Computed maximum atomic spin moment and maximum gap near the Fermi level for point defects in crystals that contain gallium

For 14 point defects in crystals that contain gallium, the table gives maximum atomic spin moment and maximum gap near the Fermi level as calculated with LDA in CP2K. All structures come from an earlier relaxation with r2SCAN, a different method.

```
crystal,crystal structure,defect,max. spin moment of an atom (μB),max. gap near the Fermi level (eV)
GaN,zinc blende,"Cl-doped, cell of 32 atoms",0.0,1.26
LaGaO3,R-3c,"Cd-doped, cell of 30 atoms",0.1,3.02
MgGa2O4,Imma,"Zn-doped, cell of 56 atoms",0.2,2.50
InGaZnO4,R3m,"Hg-doped, cell of 28 atoms",0.2,0.61
Ga2CdSe4,I-4,"Ge-doped, cell of 35 atoms",0.2,0.94
Al2GaAsP2,I-4m2,10% Pb,0.2,1.02
Al2GaN3,P-3m1,"N interstitial, cell of 25 atoms",0.3,2.26
Ga2S3,Cc,"Pb-doped, cell of 30 atoms",0.3,0.93
Sc2AlGaN4,I-4,"N interstitial, cell of 33 atoms",0.3,1.00
LaGaS2O,Pbcm,"P-doped, cell of 40 atoms",0.5,1.68
ScGa2InO6,R3,"Ga vacancy (site 2 of 2), cell of 39 atoms",0.6,2.53
Sc2AlGaO6,R3,"Sc vacancy (site 2 of 2), cell of 39 atoms",0.6,4.00
Al2GaInN4,Pm,"Al vacancy (site 2 of 2), cell of 31 atoms",0.7,1.49
Ga2TeS2,I4_1md,"As-doped, cell of 30 atoms",0.8,1.30
```

No clear link between the maximum gap near the Fermi level and the maximum atomic spin moment can be seen here. With a maximum gap near the Fermi level of 2.50 eV and 2.53 eV, Zn-doped MgGa2O4 and the Ga vacancy in ScGa2InO6 are close, but their maximum atomic spin moment differs clearly, 0.2 μB against 0.6 μB. The 6 crystals that contain oxygen have a mean maximum gap near the Fermi level of 2.39 eV, the others one of 1.27 eV. Looking at the maximum gap near the Fermi level alone, the range runs from 0.61 eV for Hg-doped InGaZnO4 to 4.00 eV for the Sc vacancy in Sc2AlGaO6.